So what's in the table: 6 crystals that contain silicon, with effective electron mass, effective hole mass and electronic permittivity for each, worked out using AK13 in VASP. Before any of this, the crystal structures were relaxed using r2SCAN. Not all of these crystals are known to be makeable. Some exist only on paper, and calculations like these don't settle the question.

```
crystal       structure  electron mass (mₑ)  hole mass (mₑ)  electronic relative permittivity
CdCu2SiSeS3          Cm                 0.3            0.80                              6.33
CdCuAgSiS4          I-4                 0.3            0.94                              5.60
NaCdAgSiS4          I-4                 0.4            1.98                              4.16
LiCdAgSiS4          I-4                 0.4            1.58                              4.41
MgSiAsP      I2_12_12_1                 0.5            0.45                              6.95
Mg2SiGeP4           I-4                 0.8            0.50                              6.69
```

The ranking by electronic permittivity is the ranking by effective hole mass turned upside down.